For 13 sulfur-doped crystals that contain oxygen, the substitution energy and gap between filled and empty levels were computed with PBE in VASP, and the results appear in the table.

| crystal | crystal structure | defect | substitution energy (eV) | gap between filled and empty levels (eV) |
|---|---|---|---|---|
| AlGa3O6 | Cm | S-doped, cell of 30 atoms | 4.143 | 1.46 |
| NaLiCl2O8 | Amm2 | S-doped, cell of 24 atoms | -4.980 | 0.00 |
| TiZnCl2O2 | – | S-doped, sheet, cell of 24 atoms | 2.441 | 0.77 |
| Zn5CdO6 | P3m1 | S-doped, cell of 48 atoms | 1.915 | 0.10 |
| Zn3Cd2O5 | Cm | S-doped, cell of 30 atoms | 1.523 | 0.14 |
| LaCuSeO | P4/nmm | S-doped, cell of 32 atoms | -0.123 | 1.55 |
| MgZn2O3 | Pmm2 | S-doped, cell of 48 atoms | 2.601 | 1.34 |
| LiO | P6_3/mmc | S-doped, cell of 32 atoms | 1.736 | 1.52 |
| SiGe3N4O2 | P1 | S-doped, cell of 30 atoms | 2.806 | 0.00 |
| LuBi2ClO4 | P4/mmm | S-doped, cell of 32 atoms | 2.696 | 0.00 |
| Mn3O4 | I4_1/amd | S-doped, cell of 28 atoms | 2.616 | 0.00 |
| Mg2Zn3O5 | R3m | S-doped, cell of 30 atoms | 2.214 | 1.06 |
| SiO2 | P6_322 | S-doped, cell of 36 atoms | 4.336 | 4.21 |

Knowing the gap between filled and empty levels of a crystal here said little about its substitution energy. Each defect carried no charge, and its energy was counted relative to the pure elements with which atoms were exchanged.